### Calculated band gap and mean nearest-neighbour distance for crystals of four elements

We run r2SCAN calculations in the unnamed code on 8 crystals of four elements and collect their band gap and mean nearest-neighbour distance in the table below.

```
crystal,band gap (eV),mean nearest-neighbour distance (Å)
LuYV2O8 (I-4),3.1,1.824
Nb2V2CN3 (P4mm),0.0,2.063
ZrHfSi2O8 (Cmmm),2.2,1.846
ZrHfIn3Au3 (Fmm2),0.0,3.001
Zr2SiGeO8 (Cmmm),1.9,1.871
Cd5Te2Se2S (R3m),0.5,2.661
Sc4Zn2CuIr (R-3m),0.0,2.816
ZrHf2TiN4 (C2/m),0.0,2.209
```

Band gap and mean nearest-neighbour distance tend to pull in opposite directions here: a larger band gap usually comes with a smaller mean nearest-neighbour distance. Compare Cd5Te2Se2S with Nb2V2CN3. With 0.5 eV against 0.0 eV, Cd5Te2Se2S has the larger band gap, yet its mean nearest-neighbour distance of 2.661 Å comes out larger than the 2.063 Å we find for Nb2V2CN3. If we scan the mean nearest-neighbour distance column, ZrHfIn3Au3 comes out on top and LuYV2O8 ends up at the bottom. We cannot tell from calculations of this kind whether each crystal here can actually be made, and some are known only on paper.